Calculated values of net spin moment per atom, degree of spin polarisation near the Fermi level and density of states near the Fermi level for 8 crystals of space group C2/m follow. All runs used LDA in CP2K. The structures were relaxed beforehand with PBEsol.

| crystal | net moment per atom (μB) | degree of spin polarisation (%) | DOS within 0.2 eV of the Fermi level (states/eV per atom) |
|---|---|---|---|
| Mn2ZnNi4Ge | 1.02 | 0 | 0.477 |
| MnCrB8 | 0.05 | 32 | 0.195 |
| Mn2Fe3 | 1.67 | 49 | 1.128 |
| CoCu | 0.81 | 62 | 0.838 |
| Fe3Ni2 | 1.81 | 63 | 0.995 |
| Fe2Co4Ni | 1.77 | 68 | 0.966 |
| Fe2Ni5 | 1.20 | 69 | 1.031 |
| FeCo4 | 1.82 | 70 | 0.963 |

Degree of spin polarisation near the Fermi level and net spin moment per atom mostly rise together here. Fe2Ni5 runs against this: its degree of spin polarisation near the Fermi level is higher than that of Fe3Ni2 (69 % against 63 %), but its net spin moment per atom is smaller (1.20 μB against 1.81 μB).